Computed lattice parameter a, maximum zone-centre phonon frequency without LO shift, density and shear modulus of crystals with the rock-salt structure

For 18 crystals with the rock-salt structure, the lattice parameter a, maximum zone-centre phonon frequency without LO shift, density and shear modulus were obtained from PET-OMat-S calculations carried out in UPET 0.3.1, and the results are compiled below.

| crystal | a (Å) | max. phonon at Γ, no LO shift (cm⁻¹) | density (g/cm³) | shear modulus (GPa) |
|---|---|---|---|---|
| NaBr | 6.037 | 122 | 3.107 | 11.6 |
| YTe | 6.167 | 166 | 6.132 | 15.7 |
| YSe | 5.769 | 200 | 5.808 | 17.1 |
| InAs | 5.749 | 94 | 6.631 | 18.0 |
| LaSb | 6.549 | 108 | 6.164 | 26.3 |
| YS | 5.526 | 282 | 4.760 | 27.7 |
| ScSe | 5.482 | 227 | 4.998 | 29.9 |
| YSb | 6.208 | 152 | 5.849 | 31.3 |
| ScS | 5.221 | 304 | 3.593 | 39.9 |
| ScAs | 5.491 | 218 | 4.809 | 50.3 |
| YP | 5.672 | 220 | 4.363 | 56.1 |
| ZnO | 4.341 | 211 | 6.610 | 56.7 |
| ScP | 5.321 | 272 | 3.348 | 59.4 |
| CaO | 4.840 | 255 | 3.285 | 72.2 |
| MgO | 4.257 | 369 | 3.471 | 116.9 |
| ZrN | 4.596 | 462 | 7.200 | 129.1 |
| GaN | 4.275 | 205 | 7.117 | 131.0 |
| VC | 4.161 | 562 | 5.803 | 215.1 |

- In most cases, the lattice parameter a is smaller where the maximum zone-centre phonon frequency without LO shift is higher.
- One counterexample is found in YS, whose maximum zone-centre phonon frequency without LO shift is higher than that of GaN (282 cm⁻¹ against 205 cm⁻¹) while its lattice parameter a is larger (5.526 Å against 4.275 Å).
- In the series YS 282 cm⁻¹, YSe 200 cm⁻¹, YTe 166 cm⁻¹, where a single element is replaced by the next member down its group, the maximum zone-centre phonon frequency without LO shift decreases at every step.